## Calculated maximum gap near the Fermi level, distance to the site's neighbours and change in volume per atom of point defects in crystals that contain iodine

The table lists maximum gap near the Fermi level, distance to the site's neighbours and change in volume per atom for 10 point defects in crystals that contain iodine. All values were calculated with PBE+D3(BJ) in GPAW.

| crystal | crystal structure | defect | max. gap near the Fermi level (eV) | mean distance to neighbours (Å) | change in volume (%) |
|---|---|---|---|---|---|
| GaCuI4 | C2/m | 25% Si | 1.2 | 2.880 | 0.73 |
| Sb4Se3SI4 | Pm | Cl-doped, cell of 24 atoms | 1.3 | 2.869 | 0.16 |
| BiSeI | Pnma | 25% As | 0.8 | 2.807 | -0.11 |
| CdHgI4 | P-4m2 | Te-doped, cell of 24 atoms | 0.8 | 2.768 | -1.14 |
| SbSeI | Pnma | 25% Mg | 1.3 | 2.761 | -0.14 |
| ZrTiI2N2 | Pmm2 | Se-doped, cell of 24 atoms | 0.5 | 2.722 | -1.31 |
| BiSI | Pnma | P-doped, cell of 24 atoms | 1.2 | 2.709 | 0.10 |
| Sb2SeSI2 | Pmn2_1 | Cd-doped, cell of 24 atoms | 1.5 | 2.708 | -0.23 |
| TiPI | P3m1 | Si-doped, cell of 27 atoms | 0.5 | 2.525 | -1.26 |
| BeI2 | Ibam | 25% B | 2.0 | 2.399 | -2.22 |

Similar distance to the site's neighbours does not imply similar maximum gap near the Fermi level, as shown by Se-doped ZrTiI2N2 (2.722 Å, 0.5 eV) and Cd-doped Sb2SeSI2 (2.708 Å, 1.5 eV). No consistent trend links the distance to the site's neighbours to the maximum gap near the Fermi level across these crystals.